This entry covers 9 films that contain selenium. Their band gap, electron affinity and ionisation energy were calculated with PBE, using SIESTA 5.4.2. All calculations start from structures that had been relaxed with r2SCAN.

\begin{tabular}{lrrrrr}
\hline
crystal & crystal structure & film & band gap (eV) & electron affinity (eV) & ionisation energy (eV) \\
\hline
Zn2SeS(11-20) & P3m1 & 7.8 Å & 2.777 & 3.1 & 5.90 \\
BaSe2(010) & C2/c & 12.0 Å & 0.688 & 3.1 & 3.78 \\
SnPbSe2(11-20) & R-3m & 17.3 Å & 0.622 & 3.7 & 4.33 \\
Zn5TeSe2S2(100) & Imm2 & 6.0 Å & 1.821 & 3.2 & 5.06 \\
ZnCdSeS(11-20) & R3m & 10.0 Å & 1.739 & 4.0 & 5.73 \\
Zn5Te4Se(11-20) & R3m & 8.5 Å & 2.029 & 3.3 & 5.32 \\
RbBSe3(001) & P2\_1/c & 11.9 Å & 1.627 & 2.8 & 4.47 \\
Cd2HgSeS2(010) & Cm & 8.3 Å & 1.477 & 4.3 & 5.80 \\
InCuSeS(010) & Cc & 8.0 Å & 0.886 & 4.1 & 4.97 \\
\hline
\end{tabular}

The band gap ranges from 0.622 eV for SnPbSe2(11-20) to 2.777 eV for Zn2SeS(11-20). Sorting by ionisation energy roughly sorts by band gap in the same direction. The match is not exact. Compare Cd2HgSeS2(010) with Zn5TeSe2S2(100). The ionisation energy of Cd2HgSeS2(010) is higher, at 5.80 eV versus 5.06 eV. Its band gap, at 1.477 eV versus 1.821 eV, is smaller all the same. Averaged over the 4 crystals that contain zinc, the band gap is 2.091 eV. Averaged over all others, it is 1.060 eV.